The table lists the minimum direct gap and energy above the bulk of 13 single layers, calculated with vdW-DF-C09 in SIESTA 5.4.2.

```
crystal      minimum direct gap (eV)  energy above the bulk (J/m²)
BN                              4.55                         0.610
PtO2                            2.15                         0.638
InS                             2.10                         0.392
Ag4I2BrCl                       1.96                         0.369
MoSe2                           1.55                         0.471
WMoTe2S2                        1.50                         0.604
GeBi2Te4                        1.20                         0.443
Mo2Te3Se                        1.18                         0.475
ScSbTe2Se                       1.05                         0.552
GeBi2Te2Se2                     0.88                         0.437
ZrHf2Se3S3                      0.74                         0.436
InSbTe2Se                       0.69                         0.440
GeBi2Te3Se                      0.53                         0.487
```

In this table, the minimum direct gap and the energy above the bulk are not related in any clear way.